Palladium-doped crystals that contain silver: change in volume per atom and distance to the site's neighbours

For 7 palladium-doped crystals that contain silver, the change in volume per atom and distance to the site's neighbours were calculated with r2SCAN using the unnamed code and are given below.

```
crystal	crystal structure	defect	change in volume (%)	mean distance to neighbours (Å)
ZrAg	P4/nmm	Pd-doped, cell of 32 atoms	-0.455	3.11
AlCu3Ag3Sn	Pm	Pd-doped, cell of 32 atoms	0.722	2.84
CuAgHgSnTe4	I-4	Pd-doped, cell of 40 atoms	0.324	2.62
Ag3Pt	Cu3Au type	Pd-doped, cell of 32 atoms	-0.021	2.86
Al4CoAg	R-3m	Pd-doped, cell of 24 atoms	1.765	2.56
Ag	fcc	Pd-doped, cell of 27 atoms	-0.713	2.88
AgAu3	Cu3Au type	Pd-doped, cell of 32 atoms	-0.459	2.89
```

Among the crystals listed, Pd-doped ZrAg has the largest distance to the site's neighbours, at 3.11 Å, and Pd-doped Al4CoAg the smallest, at 2.56 Å. Crystals with a larger distance to the site's neighbours tend to have a smaller change in volume per atom. One departure is seen for Pd-doped ZrAg, whose distance to the site's neighbours of 3.11 Å is larger than the 2.88 Å of Pd-doped Ag, while its change in volume per atom of -0.455 % is larger than the -0.713 % of Pd-doped Ag.